The rows hold 12 crystals that contain indium. Their minimum direct gaps are calculated values, obtained with HSE06 in PySCF. All crystal structures had been relaxed with PBE before these calculations. Mean atomic masses follow from the formulas. They are not results of the calculations.

| crystal | minimum direct gap (eV) | mean atomic mass (u) |
|---|---|---|
| ScInN2 (P4/mmm) | 1.57 | 46.9 |
| AlIn2Sb3 (P3m1) | 0.46 | 103.7 |
| AlIn2As3 (P3m1) | 0.62 | 80.2 |
| In3As2P (P3m1) | 0.20 | 87.5 |
| GaInAsP (Pmm2) | 0.65 | 72.6 |
| GaIn2N3 (P3m1) | 0.66 | 56.9 |
| AlGaInSb3 (P3m1) | 0.17 | 96.1 |
| InAlN2 (P3m1) | 1.92 | 42.5 |
| AlGaInP3 (P3m1) | 1.70 | 50.7 |
| AlGaInN3 (P3m1) | 1.71 | 42.3 |
| AlGaInAs3 (P3m1) | 0.52 | 72.7 |
| GaInN2 (P3m1) | 1.09 | 53.1 |

Sort the rows by minimum direct gap, and the mean atomic mass mostly falls. AlIn2Sb3 breaks the tendency. With 0.46 eV, its minimum direct gap is larger than the 0.20 eV of In3As2P. Its mean atomic mass of 103.7 u is higher than the 87.5 u of In3As2P. Down one group of the periodic table: AlGaInN3 1.71 eV, AlGaInP3 1.70 eV, AlGaInAs3 0.52 eV, AlGaInSb3 0.17 eV. The minimum direct gap falls at each step.